Calculated volume per atom and formation energy for crystals of three elements

For 17 crystals of three elements, I calculated the volume per atom and formation energy with PBEsol in VASP 6.6.1, and the results are in the table below. As for the mean atomic mass, that is taken from the formula rather than calculated.

```
crystal    structure  mean atomic mass (u)  volume per atom (Å³)  formation energy (eV/atom)
Si10GeC           Cm                  30.5                 18.45                      0.1570
CuBTe2         I-42d                  82.4                 21.17                      0.1506
Mn3Zn2Au        Cmmm                  82.1                 13.80                      0.0900
In3As2P         Imm2                  87.5                 27.25                     -0.1943
Cs4Au7Sn2       R-3m                 165.2                 30.59                     -0.3277
CrNi2B3         Amm2                  33.6                  7.99                     -0.3456
InAgBr2          R3m                  95.6                 35.26                     -0.4671
NiPdSi2         P4mm                  55.3                 12.70                     -0.5282
HfTiSi2         Pmmm                  70.6                 15.53                     -0.5564
GaCuS2         I-42d                  49.3                 18.28                     -0.6177
YbInAu2      Heusler                 170.5                 19.91                     -0.7400
CsBrO3           R3m                  52.2                 19.62                     -0.7869
Mg3PbSe4       Pm-3m                  74.5                 22.85                     -0.9754
ScIrAs         P-62m                 104.0                 16.17                     -1.0087
Mg6Se5S         P3m1                  47.7                 25.51                     -1.2492
Na3Ag2F5      I4/mmm                  38.0                 13.31                     -1.9663
YSc3O6            R3                  32.0                 12.52                     -3.5798
```

The highest formation energy belongs to Si10GeC (0.1570 eV/atom), while YSc3O6 has the lowest (-3.5798 eV/atom). Between the volume per atom and the formation energy there is no clear connection in these results. Take NiPdSi2 and YSc3O6. Their volume per atom is almost equal (12.70 Å³ against 12.52 Å³), while their formation energy differs clearly (-0.5282 eV/atom against -3.5798 eV/atom).